The values below are calculated with GFN1-xTB in tblite 0.8.0 and cover the maximum shift of a host atom and outward shift of the neighbours of 19 point defects in crystals that contain arsenic.

```
crystal      crystal structure                                                                        defect  max. shift of a host atom (Å)  mean outward shift of neighbours (Å)
In2AsP                   P-4m2                                                  As vacancy, cell of 31 atoms                           0.57                                 -0.47
Al3GaSbAs3                 R3m                                                  Ga vacancy, cell of 31 atoms                           1.08                                 -0.43
B3AsN2                    P3m1                                                  As vacancy, cell of 53 atoms                           0.51                                 -0.38
Al5GaAs5P                   Pm                                    As vacancy (site 2 of 5), cell of 23 atoms                           0.68                                 -0.34
InAs                      Imm2        In vacancy, +2.25% biaxial strain in the (110) plane, cell of 31 atoms                           0.86                                 -0.34
AlGa4As5                    Cm                                    As vacancy (site 3 of 5), cell of 29 atoms                           0.82                                 -0.29
In4As3P                   Amm2                    As-on-In antisite (next to 2 As and 2 P), cell of 32 atoms                           0.52                                 -0.23
In4SbAs2P                 Pmm2                                            P-on-Sb antisite, cell of 32 atoms                           0.22                                 -0.20
GaAl3As4                    Cm                                    Al vacancy (site 3 of 3), cell of 31 atoms                           0.19                                 -0.18
Al2In2As3P                 R3m                     P-on-Al antisite (next to 1 As and 3 P), cell of 32 atoms                           0.71                                 -0.12
Al4As3P                    R3m                              P-on-As antisite (site 1 of 3), cell of 32 atoms                           0.05                                 -0.05
Ga2AsP                     R3m                                           Ga-on-As antisite, cell of 28 atoms                           0.13                                  0.01
Al2InAsP2                 P3m1                    As-on-P antisite (next to 3 Al and 1 In), cell of 24 atoms                           0.06                                  0.04
Al3Ga2As2P3                 Cm                     P-on-Ga antisite (next to 3 As and 1 P), cell of 30 atoms                           0.28                                  0.05
Al2AsP                     R3m  As-on-P antisite, +1.2% biaxial strain in the (0001) plane, cell of 52 atoms                           0.06                                  0.06
Al3GaAs2P2                Pmm2                              P-on-Al antisite (site 2 of 3), cell of 32 atoms                           0.27                                  0.06
AlGa2As3                Cmc2_1                                           Ga-on-Al antisite, cell of 24 atoms                           0.07                                  0.06
AlGaIn2As4                 R3m                                           Ga-on-Al antisite, cell of 32 atoms                           0.47                                  0.07
Al2Ga3SbAs4                R3m                             Sb-on-As antisite (site 4 of 4), cell of 30 atoms                           0.17                                  0.14
```

The Ga vacancy in Al3GaSbAs3 has the largest maximum shift of a host atom in the table (1.08 Å), and the P-on-As antisite in Al4As3P has the smallest maximum shift of a host atom (0.05 Å). The maximum shift of a host atom and the outward shift of the neighbours run in opposite directions, with a larger maximum shift of a host atom generally going with a smaller outward shift of the neighbours. The tendency does not hold for the Ga-on-Al antisite in AlGaIn2As4 and the P-on-As antisite in Al4As3P. With a maximum shift of a host atom of 0.47 Å, the Ga-on-Al antisite in AlGaIn2As4 exceeds the P-on-As antisite in Al4As3P (0.05 Å) in this respect, but its outward shift of the neighbours of 0.07 Å is larger than that of the P-on-As antisite in Al4As3P, which is -0.05 Å.